The following table covers 8 films with (100) faces that contain germanium and gives their ionisation energy, electron affinity, band gap and surface energy relative to the bulk and H2 as calculated with PBEsol in GPAW.

| crystal | crystal structure | film | ionisation energy (eV) | electron affinity (eV) | band gap (eV) | surface energy against bulk and H2 (J/m²) |
|---|---|---|---|---|---|---|
| Ge(100) | P4_32_12 | 14.8 Å, H-capped | 4.9 | 3.990 | 0.876 | 0.5 |
| GeSn(100) | Pmma | 10.8 Å, H-capped | 4.4 | 3.964 | 0.399 | 0.3 |
| SiGe5(100) | Imm2 | 8.0 Å, H-capped | 4.5 | 3.371 | 1.094 | 0.3 |
| SiGe3(100) | C2/m | 19.5 Å, H-capped | 4.4 | 3.846 | 0.553 | 0.3 |
| SiGe2(100) | Imma | 5.9 Å, H-capped | 4.6 | 3.229 | 1.410 | 0.3 |
| SiGeSn(100) | Imm2 | 8.3 Å, H-capped | 4.4 | 3.730 | 0.698 | 0.3 |
| SiGe(100) | Imm2 | 7.9 Å, H-capped | 4.6 | 3.463 | 1.111 | 0.3 |
| Si5Ge(100) | Imm2 | 3.9 Å, H-capped | 5.0 | 3.048 | 1.992 | 0.2 |

A higher ionisation energy usually goes with a larger band gap in this set. One exception is Ge(100) compared with SiGe2(100). Its ionisation energy is higher (4.9 eV against 4.6 eV), while its band gap is smaller (0.876 eV against 1.410 eV).